Using PBE as implemented in VASP, the work function and density of states near the Fermi level were computed for 18 films with (10-11) faces. The table summarizes these values.

```
crystal          crystal structure                     film  work function (eV)  DOS within 0.2 eV of the Fermi level (states/eV per atom)
NiPd(10-11)                   R-3m                    7.0 Å                4.92                                                      1.718
PdIr(10-11)                   R-3m                    7.1 Å                5.06                                                      1.450
Co6MoSi6(10-11)             P6/mmm                    3.7 Å                4.76                                                      1.102
LaAl2Pb2(10-11)              P-3m1                    3.6 Å                3.79                                                      0.896
Re(10-11)                 P6_3/mmc                    8.7 Å                4.81                                                      0.794
NaIn2(10-11)                P6/mmm                   11.1 Å                3.31                                                      0.475
Ga2Ni7S6(10-11)                  –  12 Å, Ga at the surface                4.14                                                      0.466
LiMg5(10-11)                     –  11 Å, Li at the surface                3.54                                                      0.455
Mg(10-11)                        –  11 Å, Mg at the surface                3.62                                                      0.436
Al(10-11)                 P6_3/mmc                    7.8 Å                4.06                                                      0.436
Ga3Ge2(10-11)                 R-3m                   10.5 Å                4.09                                                      0.402
NaHg2(10-11)                P6/mmm                   10.7 Å                3.33                                                      0.379
GeSb2Se4(10-11)               R-3m                    3.5 Å                4.79                                                      0.355
Cu(10-11)                      hcp                    7.9 Å                4.62                                                      0.340
CuAu4(10-11)                  R-3m                    5.0 Å                5.12                                                      0.332
Bi(10-11)                     R-3m                   18.9 Å                4.23                                                      0.234
Sb(10-11)                     R-3m                   18.0 Å                4.49                                                      0.180
Ge2Sn(10-11)                 P-3m1         10.5 Å, H-capped                4.18                                                      0.040
```

Among the crystals in the table, CuAu4(10-11) has the largest work function, at 5.12 eV, and NaIn2(10-11) the smallest, at 3.31 eV. Sorting the crystals by density of states near the Fermi level reveals no consistent pattern in their work function. Although NaIn2(10-11) and Ga2Ni7S6(10-11) are almost equal in density of states near the Fermi level, at 0.475 states/eV per atom and 0.466 states/eV per atom, their work function differs markedly: 3.31 eV against 4.14 eV.